**Crystals that contain silicon: volume per atom and density**

For 18 crystals that contain silicon we calculated the volume per atom and density with PBE, using GPAW 26.7.0, and collected the results in the table below.

```
crystal,structure,volume per atom (Å³),density (g/cm³)
SiGe,R3,19.8,4.230
Si3Ge4Sn,Amm2,23.9,4.288
Si3Ge5Sn2,R3m,25.1,4.537
NaSi,rock salt,25.3,1.673
Si14GePb,P-42m,21.7,3.220
Cd3SiO,Pm-3m,19.4,6.540
Ni2PdPtSi4,Pm,13.8,7.964
Si2Ge4Sn3C,Cm,23.6,5.037
CoSi,CsCl type,10.9,6.636
Ta3Si5Ge8,Pmm2,22.6,5.813
TiSiGe,P2,15.2,5.425
HfTi3Si8,Amm2,14.9,5.062
RuSi,rock salt,14.6,7.338
Zr4Pt3RuSi4,Pm,16.5,9.787
Zr2TiTaSi4,Pm,16.4,6.622
HfV3Si4,Pm,14.4,6.407
Ti2PdSi3,C222,14.8,5.371
Si2Ge,C2/m,21.5,3.310
```

Zr4Pt3RuSi4 has the highest density in the table, at 9.787 g/cm³. The lowest density belongs to NaSi, at 1.673 g/cm³. As a rule, the density is lower where the volume per atom is larger. This is a tendency, not a strict law. Zr4Pt3RuSi4 and HfV3Si4 go against this tendency. Zr4Pt3RuSi4 has the larger volume per atom of the two (16.5 Å³ against 14.4 Å³), yet its density (9.787 g/cm³) is higher than that of HfV3Si4 (6.407 g/cm³). Zr4Pt3RuSi4 has the larger volume per atom, yet it is denser than HfV3Si4. The reason is that its atoms are heavier on average: 97 u against 55 u. A further exception is Si3Ge5Sn2. Its volume per atom is larger than that of Si14GePb (25.1 Å³ against 21.7 Å³), but its density is higher (4.537 g/cm³ against 3.220 g/cm³). With a mean atomic mass of 68 u against 42 u, Si3Ge5Sn2 is denser than Si14GePb even though each of its atoms occupies more volume. Of the crystals in the table, 8 contain germanium. Their density averages 4.482 g/cm³, while the other crystals average 6.340 g/cm³.